The density and mean nearest-neighbour distance reported here for 18 crystals of four elements are calculated values. I obtained them with PET-MAD-S 1.6, as implemented in UPET, and list them in the table.

\begin{tabular}{lrr}
\hline
crystal & density (g/cm³) & mean nearest-neighbour distance (Å) \\
\hline
TaVMoSi6 (P2) & 6.9 & 2.5029 \\
Cd2HgTe2S (Imm2) & 6.2 & 2.7121 \\
Zn6Te3Se2S (P31m) & 5.3 & 2.4584 \\
LaCuSO (P-6m2) & 5.2 & 2.2956 \\
PdPtBiSb (P3m1) & 12.0 & 2.7721 \\
AlCd2AgSe4 (Amm2) & 5.2 & 2.4828 \\
Sc3GaIn2N6 (P2/m) & 6.3 & 2.2310 \\
Sc2Hf3PC4 (R3m) & 8.6 & 2.3180 \\
MgCd2TeS2 (Cc) & 4.5 & 2.5510 \\
ZnSn4Te4Se (I4mm) & 6.3 & 2.9442 \\
V2CuHO6 (R3) & 4.7 & 1.6761 \\
Ta2Mo2CN3 (P3m1) & 11.9 & 2.1813 \\
GaIn3BiP3 (Pmm2) & 5.6 & 2.5295 \\
BaTi2PbO6 (Imm2) & 7.0 & 2.0140 \\
MgCdHgTe3 (Imm2) & 5.7 & 2.8163 \\
Cs2Pb2I3F3 (Pmm2) & 4.6 & 2.8101 \\
Y2Tl2S3O (Pm) & 5.9 & 2.6236 \\
TiNbW2Si4 (Pmm2) & 8.7 & 2.6076 \\
\hline
\end{tabular}

The mean nearest-neighbour distances and densities in the table do not vary together in any evident manner. Of the crystals in the table, PdPtBiSb has the highest density, 12.0 g/cm³, and MgCd2TeS2 has the lowest, 4.5 g/cm³. Although the density is almost equal for PdPtBiSb (12.0 g/cm³) and Ta2Mo2CN3 (11.9 g/cm³), the mean nearest-neighbour distance is 2.7721 Å for the former and 2.1813 Å for the latter.